# Calculated layer spacing, mean nearest-neighbour distance and work function of sheets that contain palladium

I used GPAW with PBE+D3(BJ) to calculate the layer spacing, mean nearest-neighbour distance and work function of 7 sheets that contain palladium. The table collects the results.

| crystal | form | layer spacing (Å) | mean nearest-neighbour distance (Å) | work function (eV) |
|---|---|---|---|---|
| PdAs2 | 2 layers | 6.2878 | 2.71 | 4.5 |
| Ta2PdSe2S4 | 2 layers | 5.8418 | 2.44 | 5.5 |
| Ta2PdSe6 | 2 layers | 6.0951 | 2.53 | 5.1 |
| Ta2PdS6 | 2 layers | 5.7402 | 2.41 | 5.5 |
| TaNbPdS6 | 2 layers | 5.7344 | 2.40 | 5.6 |
| TaNbPdSe6 | 2 layers | 6.0787 | 2.53 | 5.2 |
| PdBi2 | 4 layers | 6.4493 | 2.97 | 3.8 |

In most pairs of crystals, the one with the larger layer spacing also has the larger mean nearest-neighbour distance. In this table the largest mean nearest-neighbour distance belongs to PdBi2, with 2.97 Å, and the smallest mean nearest-neighbour distance to TaNbPdS6, with 2.40 Å.